### Calculated defect formation energy and outward shift of the neighbours of point defects in crystals that contain strontium

For 13 point defects in crystals that contain strontium, the table gives the defect formation energy and outward shift of the neighbours as we calculate them with PBE, using Quantum ESPRESSO.

```
crystal     crystal structure                                     defect  defect formation energy (eV)  mean outward shift of neighbours (Å)
SrPd2Ge2               I4/mmm        Pd-on-Ge antisite, cell of 25 atoms                          0.53                                  0.13
Sr2AgAuP2               P-6m2         P-on-Au antisite, cell of 24 atoms                          1.32                                  0.12
SrHfRu2Si2               P4mm               Hf vacancy, cell of 23 atoms                          1.40                                 -0.01
SrIn2P2              P6_3/mmc        In-on-Sr antisite, cell of 30 atoms                          2.93                                 -0.05
SrSb2O6                 P-31m                O vacancy, cell of 26 atoms                          3.45                                 -0.05
BaSr2Ti3O9               Cmmm  O vacancy (site 2 of 4), cell of 29 atoms                          5.19                                  0.07
SrLi2Nb2O7               Cmcm  O vacancy (site 2 of 4), cell of 23 atoms                          5.47                                  0.09
Ba2SrTi3O9               P4mm  O vacancy (site 5 of 6), cell of 29 atoms                          5.48                                  0.11
Sr2Co2O5               P4/mmm               Sr vacancy, cell of 35 atoms                          6.04                                  0.06
SrO                 rock salt                O vacancy, cell of 31 atoms                          6.35                                  0.06
Sr2Ta2O7                Fd-3m               Sr vacancy, cell of 43 atoms                          7.84                                  0.06
BaSrTi2O6                I4mm               Ba vacancy, cell of 39 atoms                          8.37                                  0.03
CsSrCl3                  Cmcm               Sr vacancy, cell of 29 atoms                          9.47                                  0.46
```

The defect formation energy is highest for the Sr vacancy in CsSrCl3, at 9.47 eV, and lowest for the Pd-on-Ge antisite in SrPd2Ge2, at 0.53 eV. We find no clear link between defect formation energy and outward shift of the neighbours here. The mean defect formation energy comes to 6.02 eV for the 8 crystals that contain oxygen and to 3.13 eV for the others.

The defects carry no charge, and the energies assume exchange of atoms with the pure elements.